## Table of longitudinal speed of sound, shear modulus, volume per atom and formation energy for crystals that contain gallium

All 17 crystals that contain gallium in the table were run through the unnamed code with PBE to obtain their longitudinal speed of sound, shear modulus, volume per atom and formation energy.

| crystal | structure | longitudinal speed of sound (km/s) | shear modulus (GPa) | volume per atom (Å³) | formation energy (eV/atom) |
|---|---|---|---|---|---|
| AlGaIn2Sb4 | Cm | 3.76 | 23.1 | 33.14 | −0.1346 |
| AlGa3Sb4 | Cm | 4.08 | 28.4 | 30.04 | −0.1617 |
| GaAuAsCl | I2_12_12_1 | 2.92 | 13.6 | 27.93 | −0.3235 |
| Al2Ga2SbAs3 | Pm | 4.93 | 36.8 | 25.11 | −0.3306 |
| AlGa3SbAs2P | Cm | 4.94 | 38.5 | 24.42 | −0.3130 |
| LiGaAsCl | I2_12_12_1 | 3.56 | 11.4 | 23.61 | −0.7520 |
| Ga2S3 | Cc | 4.20 | 22.4 | 22.86 | −0.6756 |
| Ga2AsP | Cm | 5.32 | 45.8 | 22.22 | −0.3861 |
| Al2Ga2AsP3 | Fmm2 | 6.29 | 46.6 | 21.52 | −0.5000 |
| GaCuSeS | P-4 | 4.75 | 32.0 | 20.84 | −0.5255 |
| LaGaBi2O6 | R3 | 4.18 | 34.1 | 15.31 | −1.8122 |
| Y2Al2GaInN6 | P1 | 6.69 | 58.6 | 13.83 | −0.9608 |
| LaSc2GaO6 | R3 | 6.62 | 63.8 | 12.33 | −3.0263 |
| AlGaBi2O6 | R3 | 4.55 | 48.2 | 12.03 | −1.7473 |
| Al3GaCo4 | Im-3m | 6.77 | 101.4 | 11.68 | −0.5108 |
| Sc3GaN4 | I4/mmm | 8.79 | 135.1 | 11.14 | −1.3653 |
| AlGaO3 | R32 | 8.43 | 111.0 | 9.40 | −2.3758 |

Sc3GaN4 has the highest longitudinal speed of sound of the set, 8.79 km/s, while the lowest longitudinal speed of sound is that of GaAuAsCl, 2.92 km/s. There is a general tendency for a higher shear modulus to come with a higher longitudinal speed of sound. An exception is AlGaBi2O6 against AlGa3SbAs2P. Its shear modulus is higher (48.2 GPa against 38.5 GPa), yet its longitudinal speed of sound is lower (4.55 km/s against 4.94 km/s). One more exception: AlGa3Sb4 has a higher shear modulus than Ga2S3 (28.4 GPa against 22.4 GPa), and yet its longitudinal speed of sound of 4.08 km/s is lower than Ga2S3's 4.20 km/s.